Table of formation energy, mean nearest-neighbour distance and shear modulus for crystals of four elements

Below you find the formation energy, mean nearest-neighbour distance and shear modulus for 13 crystals of four elements. The numbers are calculated values. We used PET-OMat-S in UPET.

```
crystal             formation energy (eV/atom)  mean nearest-neighbour distance (Å)  shear modulus (GPa)
AlGaIn3Sb5 (P1)                         -0.117                                2.750                 21.1
Ge4SnTe4S (Cm)                          -0.146                                2.754                 16.7
Ga4In4SbAs7 (Amm2)                      -0.236                                2.571                 28.0
TiZnIn2N4 (P-6m2)                       -0.270                                2.071                 49.2
FePtSiGe (P2_1)                         -0.280                                2.354                 49.5
Si3Ge2SnN8 (Cm)                         -0.349                                1.890                181.6
CrWMo6N8 (Pm)                           -0.454                                2.137                192.2
Zn4AuPd2Pt (Pmmm)                       -0.484                                2.694                 46.8
Pd3PtSi2Ge2 (Pm)                        -0.505                                2.490                 48.0
MgZnCd2Te4 (Cm)                         -0.561                                2.764                 14.2
Ca2AgAuP2 (P-6m2)                       -0.819                                2.718                 33.4
Zr2HfTiSi4 (Pm)                         -0.852                                2.571                 88.3
LuScBiP (P2_1/m)                        -1.074                                2.772                 22.6
```

AlGaIn3Sb5 has the highest formation energy in the table, at -0.117 eV/atom. LuScBiP has the lowest formation energy, at -1.074 eV/atom. Sort the crystals by the formation energy, and the mean nearest-neighbour distance shows no clear pattern. The 3 crystals that contain indium have a mean formation energy of -0.208 eV/atom. For the others the mean is -0.552 eV/atom.